# Computed density and density of states near the Fermi level for crystals of space group Cm

The table below gives calculated values of the density and density of states near the Fermi level for 10 crystals of space group Cm. All calculations used PBE as implemented in GPAW. Some of these crystals exist only on paper, and calculations of this kind cannot tell whether all of them can be made.

| crystal | density (g/cm³) | DOS within 0.2 eV of the Fermi level (states/eV per atom) |
|---|---|---|
| Mo3Si5Ge | 6.7 | 0.098 |
| WMoSi2Ge2 | 9.2 | 0.157 |
| TaNbAsP | 9.4 | 0.159 |
| ZrSi3Ge4 | 5.1 | 0.212 |
| Hf2Ti3B2C3 | 7.9 | 0.307 |
| Ta2NbV2C5 | 9.8 | 0.368 |
| NiCu4Ag | 9.1 | 0.419 |
| InAlSb2 | 6.2 | 0.434 |
| TaW3Mo3 | 14.9 | 0.451 |
| GeBi3 | 8.9 | 0.550 |

Within this set, the density of states near the Fermi level shows no evident dependence on the density. Although their densities are almost equal, 9.2 g/cm³ for WMoSi2Ge2 and 9.1 g/cm³ for NiCu4Ag, the densities of states near the Fermi level differ markedly: 0.157 states/eV per atom against 0.419 states/eV per atom. TaW3Mo3 shows the highest density in the set, 14.9 g/cm³, and ZrSi3Ge4 the lowest, 5.1 g/cm³.